Below are the band gap, effective hole mass and formation energy of 7 crystals that contain oxygen. These were computed, not measured. We used PBE as run in VASP. Unlike the other columns, the mean atomic mass was not computed. It was derived from the formula. The band gaps here came from PBE. Such gaps are usually smaller than measured ones.

```
crystal             band gap (eV)  hole mass (mₑ)  formation energy (eV/atom)  mean atomic mass (u)
Ba2LaTaO6 (C2/m)             3.60           1.803                       -3.10                  69.1
Sr4NbAlO8 (C2/m)             2.43           2.886                       -2.94                  42.7
Ti2SnPb3O9 (P4mm)            1.15           0.709                       -2.01                  65.3
NbBiO4 (P-4m2)               0.53           0.682                       -1.89                  61.0
SrSn2PbO6 (Pmn2_1)           1.24           1.641                       -1.81                  62.8
Cr2BiPO6 (R3)                0.42           4.342                       -1.55                  44.0
Co2O3 (R-3c)                 0.46           3.913                       -1.07                  33.2
```

The band gap ranged from 0.42 eV for Cr2BiPO6 to 3.60 eV for Ba2LaTaO6. We saw a tendency in the table. Where the band gap was larger, the formation energy was mostly lower. The tendency failed for SrSn2PbO6 and Ti2SnPb3O9. SrSn2PbO6 had a larger band gap (1.24 eV against 1.15 eV). But its formation energy of -1.81 eV/atom was higher than the -2.01 eV/atom of Ti2SnPb3O9.